**Computed electron affinity and ionisation energy for a set of films with (11-20) faces**

For 10 films with (11-20) faces, the electron affinity and ionisation energy were calculated with PBEsol in PySCF. The values are given below. Prior to these calculations, all structures had been relaxed with PBE.

```
crystal             crystal structure    film  electron affinity (eV)  ionisation energy (eV)
La2Se2S(11-20)                  P-6m2   4.6 Å                    3.66                     4.5
Sn2Pb3Se3S2(11-20)               R-3m   8.6 Å                    3.68                     4.7
GeSn2Te2Se(11-20)                P3m1   8.7 Å                    4.05                     4.7
GeTe(11-20)                       R3m  16.9 Å                    4.13                     4.8
InAlSb2(11-20)                    R3m   6.8 Å                    4.70                     4.8
Pb3SeS2(11-20)                  P-3m1   4.3 Å                    3.19                     4.8
ZnTe(11-20)                  wurtzite   6.5 Å                    3.43                     5.4
K5BrCl4(11-20)                   R-3m   9.1 Å                    1.64                     5.6
CdHgS2(11-20)                     R3m   6.3 Å                    4.41                     5.7
Cd2SeS(11-20)                     R3m   8.6 Å                    4.35                     5.8
```

Electron affinity: maximum for InAlSb2(11-20) (4.70 eV), minimum for K5BrCl4(11-20) (1.64 eV). The ionisation energy does not follow the electron affinity in any clear way here.